## Values of Fermi velocity, degree of spin polarisation near the Fermi level, mean nearest-neighbour distance and net spin moment per atom for crystals that contain palladium

Here 7 crystals that contain palladium are listed with Fermi velocity, degree of spin polarisation near the Fermi level, mean nearest-neighbour distance and net spin moment per atom. These values were calculated in Quantum ESPRESSO with PBEsol.

| crystal | structure | mean Fermi velocity (×10⁵ m/s) | degree of spin polarisation (%) | mean nearest-neighbour distance (Å) | net moment per atom (μB) |
|---|---|---|---|---|---|
| FePd3 | R-3m | 3.74 | 28.2 | 2.6205 | 1.0 |
| CoPdPt | Imm2 | 3.54 | 55.8 | 2.6267 | 0.9 |
| FeNi2Pd | R3m | 2.66 | 69.5 | 2.4882 | 1.1 |
| FeCoPdRh | Pmmm | 3.23 | 29.6 | 2.6035 | 1.4 |
| Fe2CoPd | Pmmm | 2.93 | 71.6 | 2.4453 | 1.9 |
| Fe2CoPd | P3m1 | 2.42 | 68.9 | 2.4961 | 1.8 |
| Co3Pd | Imm2 | 3.38 | 69.0 | 2.4852 | 1.4 |

Of the crystals in the table, CoPdPt has the largest mean nearest-neighbour distance, at 2.6267 Å. The smallest mean nearest-neighbour distance belongs to Fe2CoPd (Pmmm), at 2.4453 Å. Crystals with a higher degree of spin polarisation near the Fermi level mostly have a smaller mean nearest-neighbour distance. The rule has exceptions. The tendency fails for CoPdPt and FePd3. The degree of spin polarisation near the Fermi level is 55.8 % for CoPdPt and 28.2 % for FePd3. The mean nearest-neighbour distance is 2.6267 Å for CoPdPt and 2.6205 Å for FePd3, so that of CoPdPt is larger.